Computed Poisson's ratio, lattice parameter a and Debye temperature, crystals with the fcc structure

For each of 7 crystals with the fcc structure, the file records the Poisson's ratio, lattice parameter a and Debye temperature as calculated with WC using GPAW.

| crystal | Poisson's ratio | a (Å) | elastic Debye temperature (K) |
|---|---|---|---|
| Sc | 0.304 | 4.552 | 322.69 |
| Hf | 0.313 | 4.431 | 221.52 |
| Pt | 0.386 | 3.932 | 242.50 |
| Pd | 0.372 | 3.889 | 296.31 |
| Ir | 0.242 | 3.839 | 441.90 |
| Rh | 0.258 | 3.800 | 503.48 |
| Ru | 0.250 | 3.775 | 556.13 |

Sc has the largest lattice parameter a of all entries, at 4.552 Å. At the other end is Ru, with 3.775 Å. As a rule, though not without exception, a higher Debye temperature is accompanied by a smaller lattice parameter a in this set. The trend does not hold for Sc and Pt. Although Sc has the higher Debye temperature of the two (322.69 K versus 242.50 K), its lattice parameter a of 4.552 Å is larger than that of Pt (3.932 Å).